## Table of density, formation energy and mean nearest-neighbour distance for crystals that contain titanium

Below are 11 crystals that contain titanium with their density, formation energy and mean nearest-neighbour distance. The values come from PET-OMat-S calculations run in UPET 0.3.1. No calculation lies behind the mean atomic mass. It follows directly from the formula.

| crystal | density (g/cm³) | formation energy (eV/atom) | mean atomic mass (u) | mean nearest-neighbour distance (Å) |
|---|---|---|---|---|
| Ti3NbC4 (P-43m) | 4.35 | −0.1686 | 35.57 | 2.06 |
| Ti3CN2 (I4/mmm) | 5.18 | −1.5057 | 30.60 | 2.13 |
| Ti6AlSiC4 (P-6m2) | 4.34 | −0.8420 | 32.53 | 2.22 |
| TiFe2 (P6_3/mmc) | 6.96 | −0.2917 | 53.19 | 2.49 |
| TiAlCo2 (P4/mmm) | 6.42 | −0.5446 | 48.18 | 2.53 |
| TiSiGe (F222) | 5.42 | −0.4624 | 49.53 | 2.60 |
| Ti3NbSi3Ge (Pm) | 5.29 | −0.4610 | 49.17 | 2.60 |
| HfTi3Si4 (Pmmm) | 5.83 | −0.4967 | 54.30 | 2.63 |
| Zr3Ti4NbSi8 (Pmm2) | 4.99 | −0.4995 | 48.92 | 2.64 |
| HfTiSi (half-Heusler) | 6.80 | 0.4582 | 84.81 | 2.72 |
| Hf2Ti2ZnAu (Cm) | 10.71 | −0.2863 | 119.18 | 2.84 |

The formation energy is highest for HfTiSi, at 0.4582 eV/atom, and lowest for Ti3CN2, at −1.5057 eV/atom. In most pairs of crystals, the one with the higher formation energy also has the higher mean atomic mass.

Compare Ti3NbC4 with HfTi3Si4. With −0.1686 eV/atom against −0.4967 eV/atom, Ti3NbC4 has the higher formation energy. Its mean atomic mass, however, is lower, at 35.57 u against 54.30 u. Compare TiFe2 and Hf2Ti2ZnAu. Their formation energies nearly match at −0.2917 eV/atom and −0.2863 eV/atom, while their mean atomic masses are 53.19 u and 119.18 u.